**Overview of effective electron mass and minimum direct gap for crystals that contain tungsten**

Below are 6 crystals that contain tungsten with their effective electron mass and minimum direct gap, as calculated in VASP 6.6.1 with r2SCAN+rVV10. The crystal structures had been relaxed with r2SCAN before these calculations. Unlike the other columns, the mean atomic mass needs no calculation beyond the formula.

| crystal | structure | electron mass (mₑ) | mean atomic mass (u) | minimum direct gap (eV) |
|---|---|---|---|---|
| Li2TiWO6 | P4/mmm | 0.284 | 34.2 | 1.23 |
| ZrWO5 | I4mm | 0.468 | 50.7 | 1.81 |
| WSnO5 | I4mm | 1.339 | 54.6 | 2.82 |
| WSnO4 | Pnna | 2.872 | 61.1 | 1.29 |
| WSnO4 | P2_13 | 4.291 | 61.1 | 3.82 |
| WPbO4 | P2_13 | 2.986 | 75.8 | 4.83 |

The minimum direct gap ranges from 1.23 eV for Li2TiWO6 up to 4.83 eV for WPbO4. On the whole, the minimum direct gap and the effective electron mass go up together: a larger minimum direct gap tends to come with a larger effective electron mass. The trend breaks for ZrWO5 and WSnO4 (Pnna). ZrWO5 has a minimum direct gap of 1.81 eV and WSnO4 (Pnna) one of 1.29 eV, yet the effective electron mass is 0.468 mₑ for ZrWO5 and 2.872 mₑ for WSnO4 (Pnna), so smaller for ZrWO5.